**Values of minimum direct gaps calculated for crystals of space group P-6m2 that contain sulfur**

The 6 crystals of space group P-6m2 that contain sulfur in the table were treated with PBE+D3 in Quantum ESPRESSO, and their minimum direct gaps are given as calculated. The calculations rest on structures relaxed earlier with PBE+D3(BJ). The column of mean atomic mass is fixed by the composition and does not depend on the calculations.

```
crystal  mean atomic mass (u)  minimum direct gap (eV)
Al2SeS                     41                     2.38
Al4Se3S                    47                     2.08
Ga2SeS                     63                     1.03
Ga4Se3S                    68                     0.77
InS                        73                     0.73
In4Se3S                    91                     0.32
```

Arranging the crystals by mean atomic mass reproduces their sequence by minimum direct gap backwards, in full.